Crystals of space group C2/m: maximum atomic spin moments

Listed are 8 crystals of space group C2/m with their maximum atomic spin moments, as calculated with rVV10 in VASP. The mean atomic mass follows directly from the composition and is not a result of the calculations.

```
crystal,max. spin moment of an atom (μB),mean atomic mass (u)
MnCoBr2Cl2,4.39,57.43
MnPS3,4.29,36.42
CrBr2,3.67,70.60
FeI2,3.30,103.21
CoI2,1.65,104.24
NiI2,1.22,104.16
CoC2S2N2,0.82,25.01
O,0.81,16.00
```

The table shows no clear relation between maximum atomic spin moment and mean atomic mass. The largest maximum atomic spin moment, 4.39 μB, belongs to MnCoBr2Cl2, the smallest, 0.81 μB, to O.